# Calculated minimum direct gaps of crystals of space group P-4m2 that contain selenium

FLEUR MaX-R8.1 calculations with PBE gave the minimum direct gaps of the 11 crystals of space group P-4m2 that contain selenium in the table. All crystal structures had been relaxed with PBEsol before these calculations. The mean atomic mass is taken from the formula, not computed.

| crystal | minimum direct gap (eV) | mean atomic mass (u) |
|---|---|---|
| Cd2TeSe | 0.52 | 107.8 |
| Cd4Te3Se | 0.63 | 113.9 |
| Cd2SeS | 0.81 | 84.0 |
| ZnCdSe2 | 0.86 | 83.9 |
| Cd6SeS5 | 0.99 | 76.1 |
| Zn2TeSe | 1.02 | 84.3 |
| Zn4Te3Se | 1.16 | 90.4 |
| Zn2SeS | 1.69 | 60.4 |
| Be4Te3Se | 1.86 | 62.2 |
| Mg4Te3Se | 2.23 | 69.9 |
| Ca4Te3Se | 2.45 | 77.8 |

The minimum direct gap is largest for Ca4Te3Se (2.45 eV) and smallest for Cd2TeSe (0.52 eV). In this table, a larger minimum direct gap usually comes with a lower mean atomic mass. An exception: Zn4Te3Se has a larger minimum direct gap than ZnCdSe2 (1.16 eV against 0.86 eV), yet its mean atomic mass is higher (90.4 u against 83.9 u). Going down the group in Be4Te3Se 1.86 eV, Mg4Te3Se 2.23 eV, Ca4Te3Se 2.45 eV, each substitution increases the minimum direct gap.